Calculated band gap and formation energy for 8 crystals of space group I-4 are given in the table. The calculations used PBEsol as implemented in VASP.

| crystal | band gap (eV) | formation energy (eV/atom) |
|---|---|---|
| MoSnS4 | 0.195 | -0.293 |
| InTlAg2S4 | 0.000 | -0.288 |
| InCu2BO4 | 0.000 | -1.277 |
| GaIn4P5 | 0.762 | -0.238 |
| ZrSi2GeS8 | 0.000 | -0.576 |
| Hg5Te4Se | 0.000 | -0.154 |
| Mg2SiGeP4 | 1.290 | -0.355 |
| La8SnPb5 | 0.000 | -0.669 |

In this set of crystals, the formation energy and the band gap do not appear to be related in any clear way. Of the crystals listed, Hg5Te4Se has the highest formation energy, at -0.154 eV/atom, while InCu2BO4 has the lowest, at -1.277 eV/atom.